Band gaps, crystals of space group P-4m2

Listed below are 8 crystals of space group P-4m2. Their band gaps were calculated in GPAW with SCAN. Structures were relaxed beforehand with PBE. The mean atomic mass is not calculated but taken from the formula.

| crystal | band gap (eV) | mean atomic mass (u) |
|---|---|---|
| ZrGeO4 | 1.27 | 38 |
| YVSe2O2 | 0.00 | 55 |
| GaInSb2 | 0.00 | 107 |
| ZrHf2GeO8 | 1.32 | 54 |
| GaAlN2 | 3.20 | 31 |
| GaInAs2 | 0.00 | 84 |
| ScTaO4 | 2.98 | 48 |
| GaSbAs2 | 0.00 | 85 |

Despite close mean atomic mass values of 55 u and 54 u, YVSe2O2 and ZrHf2GeO8 differ clearly in band gap: 0.00 eV and 1.32 eV. Crystals with a higher mean atomic mass mostly have a smaller band gap. Against the trend, ZrHf2GeO8 has a higher mean atomic mass than ZrGeO4, 54 u against 38 u, while its band gap of 1.32 eV is larger than the 1.27 eV of ZrGeO4.